### Calculated minimum direct gap and surface energy relative to the bulk and H2 of films that contain tin

The following table presents calculated values of the minimum direct gap and surface energy relative to the bulk and H2 for 8 films that contain tin. The calculations were performed in SIESTA with PBE.

```
crystal,crystal structure,film,minimum direct gap (eV),surface energy against bulk and H2 (J/m²)
SiSn(001),Pmma,"12.2 Å, H-capped",0.30,0.660
Si2Ge3Sn(100),I-4m2,"8.1 Å, H-capped",0.96,0.152
Si3GeSn2(010),Cm,"8.2 Å, H-capped",0.99,0.070
Si2GeSn(11-20),R3m,"8.2 Å, H-capped",1.19,0.021
Ge4Sn(100),C2/m,"6.1 Å, H-capped",1.24,0.276
Si2Sn(11-20),P3m1,"8.3 Å, H-capped",1.26,0.057
SiGe2Sn(11-20),R3m,"6.3 Å, H-capped",1.56,0.140
SiGe3Sn2(010),Cm,"6.4 Å, H-capped",1.62,0.247
```

Within this table, the surface energy relative to the bulk and H2 and the minimum direct gap show no clear relation to each other.